Calculations with rSCAN in GPAW gave the band gap and mean nearest-neighbour distance of 12 single layers that contain sulfur, which are listed in the table.

```
crystal     band gap (eV)  mean nearest-neighbour distance (Å)
PtSeS               1.722                                2.442
Ge2Se3S             0.212                                2.485
Ga2SeS              2.633                                2.404
Sn2Se3S             1.165                                2.649
Mo3Te3Se2S          1.284                                2.542
Mo3Te3SeS2          1.160                                2.531
In2SeS              2.043                                2.585
MoTeS               1.029                                2.521
GaAuSeS             0.000                                2.441
MoS2                1.675                                2.403
NbMoS4              0.000                                2.422
ZrSeS               1.108                                2.607
```

In this set, the mean nearest-neighbour distance did not follow the band gap in any clear way.